# Films with (100) faces that contain fluorine: electron affinity, surface energy and band gap

The values in this table are electron affinity, surface energy and band gap for 9 films with (100) faces that contain fluorine, calculated in Quantum ESPRESSO 7.5 at the PBEsol level.

| crystal | crystal structure | film | electron affinity (eV) | surface energy (J/m²) | band gap (eV) |
|---|---|---|---|---|---|
| KHF2(100) | I4/mcm | 5.6 Å | 1.47 | 0.2 | 7.032 |
| CaCdF4(100) | C2/m | 18.7 Å | 3.77 | 0.4 | 4.288 |
| MnZnCl2F2(100) | Cmmm | 13.6 Å | 5.37 | 0.2 | 0.909 |
| CsHF2(100) | I4/mcm | 12.2 Å | 1.17 | 0.2 | 6.394 |
| ZnCdF4(100) | Cmmm | 13.9 Å | 5.91 | 0.5 | 2.461 |
| SrBrF(100) | P4/nmm | 4.2 Å | 2.25 | 0.3 | 4.819 |
| LiSbBr2F2(100) | Pmn2_1 | 7.8 Å | 3.59 | 0.1 | 3.115 |
| Mg3Br4F2(100) | I4/mmm | 7.7 Å | 3.45 | 0.1 | 3.912 |
| NaMgF3(100) | Pnma | 5.5 Å | 1.93 | 0.6 | 5.861 |

The largest electron affinity in the table belongs to ZnCdF4(100) (5.91 eV), and the smallest to CsHF2(100) (1.17 eV). Crystals with a larger electron affinity tend to have a smaller band gap, though this is a tendency rather than a strict rule. KHF2(100) goes against this. Its electron affinity is larger than that of CsHF2(100) (1.47 eV against 1.17 eV), yet its band gap is larger (7.032 eV against 6.394 eV).